**Minimum optical phonon frequency and Fermi velocity of crystals that contain niobium**

Listed below are 7 crystals that contain niobium, each with its minimum optical phonon frequency and Fermi velocity, all calculated with RPBE as implemented in SIESTA.

| crystal | min. optical phonon at Γ (cm⁻¹) | mean Fermi velocity (×10⁵ m/s) |
|---|---|---|
| NbMoN2 (P4/mmm) | -317.2 | 5.321 |
| NbGe2Sn (P-4m2) | 40.6 | 3.335 |
| NbAl2 (P6/mmm) | 105.3 | 4.095 |
| NbRu (P4/mmm) | 130.8 | 4.277 |
| TaNbC2 (P4/mmm) | 171.9 | 8.456 |
| HfNbC2 (P4/mmm) | 180.1 | 6.984 |
| NbSiC2 (P-4m2) | 196.4 | 3.344 |

The minimum optical phonon frequency ranges from -317.2 cm⁻¹ for NbMoN2 to 196.4 cm⁻¹ for NbSiC2. The Fermi velocity and the minimum optical phonon frequency show no discernible correlation here. Of the crystals in the table, 3 contain carbon. Their mean minimum optical phonon frequency is 182.8 cm⁻¹, while that of the remaining crystals is -10.1 cm⁻¹.

By the usual convention, imaginary phonon frequencies appear in the table as negative numbers. Any such entry signals that the structure is unstable in this arrangement.